For 8 crystals of space group I-4m2, the elastic constant C44 and Young's modulus have been calculated with PET-OMAD-S, using UPET 0.3.1. The results are collected in the table below.

```
crystal,C44 (GPa),Young's modulus (GPa)
VWMo2Si8,166,371
Si4SnC5,177,354
Ge2Sn3C,34,76
BaGaCuP2,21,72
Ga2InSb2As,29,59
Ga3BiN2,5,56
MgCd2Te2S,16,34
KNaPdH4,6,22
```

At the upper end of the range, Si4SnC5 reaches an elastic constant C44 of 177 GPa. At the lower end stands Ga3BiN2, with 5 GPa. The table shows a tendency for elastic constant C44 and Young's modulus to increase together, though not without exceptions. One departure from the trend concerns Si4SnC5 and VWMo2Si8. With an elastic constant C44 of 177 GPa, Si4SnC5 lies above VWMo2Si8 at 166 GPa, but its Young's modulus, 354 GPa, is lower than that of VWMo2Si8, 371 GPa. The 3 crystals that contain gallium have a mean elastic constant C44 of 18 GPa, compared with 80 GPa for the others.